### Table of surface energy and mean nearest-neighbour distance for films with (11-20) faces that contain indium

The table below lists the surface energy and mean nearest-neighbour distance of 13 films with (11-20) faces that contain indium, all of which I calculated with PET-OMat-S in UPET.

| crystal | crystal structure | film | surface energy (J/m²) | mean nearest-neighbour distance (Å) |
|---|---|---|---|---|
| InHg(11-20) | R-3m | 5.6 Å | 0.3 | 3.1050 |
| TiIn(11-20) | WC type | 4.6 Å | 0.9 | 2.7671 |
| Ga4InSb5(11-20) | R3m | 8.8 Å | 0.4 | 2.7007 |
| In5As2P3(11-20) | R3m | 6.3 Å | 0.5 | 2.5848 |
| In5AsP4(11-20) | R3m | 6.4 Å | 0.6 | 2.5716 |
| AlInAs2(11-20) | R3m | 6.3 Å | 0.6 | 2.5133 |
| In5As2P2N(11-20) | R3m | 6.2 Å | 0.5 | 2.4582 |
| GaInSbP(11-20) | P3m1 | 4.2 Å | 0.2 | 2.4572 |
| GaInP2(11-20) | R3m | 6.0 Å | 0.6 | 2.4123 |
| AlInS3(11-20) | R3c | 6.4 Å | 0.4 | 2.3462 |
| In2PN(11-20) | P3m1 | 7.8 Å | 0.4 | 2.2301 |
| GaIn3AsN3(11-20) | P3m1 | 8.9 Å | 0.4 | 2.1574 |
| VInC2(11-20) | R3m | 8.5 Å | 1.4 | 1.9321 |

I find the largest mean nearest-neighbour distance for InHg(11-20) and the smallest for VInC2(11-20), at 3.1050 Å and 1.9321 Å respectively. In this table the mean nearest-neighbour distance and the surface energy show no clear relation.